Films that contain selenium: electron affinity and ionisation energy

Below you find the electron affinity and ionisation energy of 6 films that contain selenium. None of these values were measured. They were calculated with LDA in GPAW 26.7.0. The structures used here were not relaxed with the same method. They were relaxed beforehand with rev-vdW-DF2.

| crystal | film | electron affinity (eV) | ionisation energy (eV) |
|---|---|---|---|
| CdPb2Se3(110) | 13 Å, Cd at the surface | 5.2 | 5.3 |
| GePb2Se3(110) | 13 Å, Ge at the surface | 5.0 | 5.5 |
| SnPb2Se3(110) | 13 Å, Sn at the surface | 4.5 | 5.2 |
| PbSe(110) | 13 Å, Pb at the surface | 4.2 | 5.0 |
| SnSe(001) | 12 Å, Se at the surface | 4.0 | 4.5 |
| Sn2SeS(001) | 12 Å, S at the surface | 4.0 | 4.6 |

A pattern appears when we sort by electron affinity. As the electron affinity becomes larger, the ionisation energy mostly becomes higher. Some crystals may break the pattern. Here is one exception. The electron affinity of CdPb2Se3(110) is 5.2 eV, and that of GePb2Se3(110) is 5.0 eV. So CdPb2Se3(110) has the larger electron affinity. But the ionisation energy of CdPb2Se3(110) is lower: 5.3 eV, compared with 5.5 eV for GePb2Se3(110). Now split the table into two groups. 3 crystals contain tin. Their mean electron affinity is 4.2 eV. The remaining crystals have a mean electron affinity of 4.8 eV.